A table of width of the top valence band and minimum direct gap for crystals that contain caesium

Here we look at 7 crystals that contain caesium. Their width of the top valence band and minimum direct gap were calculated with PBEsol, using the unnamed code, and are given in the table.

| crystal | top valence band width (eV) | minimum direct gap (eV) |
|---|---|---|
| CsBH4 (F-43m) | 0.34 | 5.5 |
| CsBr (CsCl type) | 1.29 | 4.5 |
| CsBr (zinc blende) | 0.24 | 4.3 |
| CsNbP2O8 (C2/m) | 0.23 | 2.9 |
| Cs2AgBiBr6 (Fm-3m) | 1.27 | 2.2 |
| Cs2NaInH6 (Fm-3m) | 0.57 | 1.6 |
| Cs2MnCl6 (Fm-3m) | 0.26 | 1.5 |

Knowing the minimum direct gap of a crystal in this table does not tell us much about its width of the top valence band. For the 3 crystals in the table that contain bromine, the mean width of the top valence band comes to 0.93 eV. For all the others it is 0.35 eV.